## Crystals of space group P4/mmm that contain ruthenium: density and longitudinal speed of sound

The following data cover 6 crystals of space group P4/mmm that contain ruthenium. Their density and longitudinal speed of sound were calculated with PBE, using the unnamed code.

```
crystal    density (g/cm³)  longitudinal speed of sound (km/s)
TaAlRu2             11.498                                 5.8
AlRu2Ge              9.203                                 6.1
Ti2MnRu              7.487                                 6.4
Al2CoRu              7.005                                 7.0
Ba2TiRuO6            6.648                                 6.5
K2RuMoO6             5.073                                 7.9
```

On the whole, a higher density goes with a lower longitudinal speed of sound. One departure from the tendency involves Al2CoRu and Ba2TiRuO6. Although Al2CoRu has the higher density of the two, at 7.005 g/cm³ against 6.648 g/cm³, its longitudinal speed of sound of 7.0 km/s is higher than the 6.5 km/s of Ba2TiRuO6. At 7.9 km/s, the longitudinal speed of sound of K2RuMoO6 is the highest in the table. The longitudinal speed of sound of TaAlRu2, at 5.8 km/s, is the lowest. Averaged over the 3 crystals that contain aluminium, the longitudinal speed of sound is 6.3 km/s. For the others the mean is 6.9 km/s. PBE usually gives volumes slightly larger than measured ones, and so densities slightly too low.